**Computed surface energy and mean nearest-neighbour distance of selected films with (11-20) faces**

Listed here are the surface energy and mean nearest-neighbour distance of 11 films with (11-20) faces, as obtained from MACE-MPA-0+D3(BJ) calculations run in MACE 0.3.16.

| crystal | crystal structure | film | surface energy (J/m²) | mean nearest-neighbour distance (Å) |
|---|---|---|---|---|
| Mg3ZnO4(11-20) | R-3m | 6.0 Å | 2.337 | 2.019 |
| MgZnO2(11-20) | R-3m | 6.1 Å | 2.135 | 2.027 |
| AlInO3(11-20) | R3c | 7.7 Å | 1.589 | 1.914 |
| ZnAl4As4Se(11-20) | R3m | 8.0 Å | 0.820 | 2.422 |
| InP(11-20) | wurtzite | 4.2 Å | 0.653 | 2.490 |
| MgHgO2(11-20) | P3m1 | 10.1 Å | 0.594 | 2.011 |
| Rb2LiFeF6(11-20) | P-3m1 | 12.1 Å | 0.464 | 2.125 |
| Mg4Te3Se(11-20) | P3m1 | 11.3 Å | 0.453 | 2.667 |
| ZnTe(11-20) | wurtzite | 6.5 Å | 0.380 | 2.610 |
| Cd2TeSe(11-20) | R3m | 9.1 Å | 0.349 | 2.673 |
| Cd2PCl(11-20) | P3m1 | 8.6 Å | 0.282 | 2.531 |

If one sorts the crystals by mean nearest-neighbour distance, the surface energy mostly moves the other way: a larger mean nearest-neighbour distance tends to come with a lower surface energy. Compare Mg3ZnO4(11-20) with AlInO3(11-20). The mean nearest-neighbour distance of Mg3ZnO4(11-20) is larger (2.019 Å against 1.914 Å), while its surface energy is higher (2.337 J/m² against 1.589 J/m²), contrary to the tendency. Two crystals of nearly equal mean nearest-neighbour distance, Mg3ZnO4(11-20) at 2.019 Å and MgHgO2(11-20) at 2.011 Å, have a clearly different surface energy, namely 2.337 J/m² and 0.594 J/m². The highest surface energy in the table belongs to Mg3ZnO4(11-20), at 2.337 J/m². The lowest belongs to Cd2PCl(11-20), at 0.282 J/m².